What follows is a table of distance to the site's neighbours and gap between filled and empty levels for 9 point defects in crystals that contain bromine, computed with PBE in the unnamed code.

```
crystal      crystal structure                                             defect  mean distance to neighbours (Å)  gap between filled and empty levels (eV)
K2PdBr4                 P4/mmm                         Cl-doped, cell of 28 atoms                           2.3454                                      1.21
KBa2AsBr2                P-6m2                         Ca-doped, cell of 24 atoms                           3.3522                                      1.08
Sc2Br3F3                     –                  Te-doped, sheet, cell of 32 atoms                           3.0344                                      0.67
CdBr2                        –                  Au-doped, sheet, cell of 36 atoms                           2.8393                                      0.43
Cs2Rb2BrCl3               Pmm2  8.33% Te, +0.8% biaxial strain in the (100) plane                           3.9762                                      0.14
PbBr2                        –                                    6.25% Sb, sheet                           2.9404                                      0.10
MnBr2                        –                                    8.33% Li, sheet                           2.7514                                      0.00
Cs2BrCl                   R-3m                          S-doped, cell of 28 atoms                           3.6328                                      0.00
Ti2Br3Cl3                    –                  Ru-doped, sheet, cell of 32 atoms                           2.4686                                      0.00
```

I could not find any clear connection between the distance to the site's neighbours and the gap between filled and empty levels in these crystals.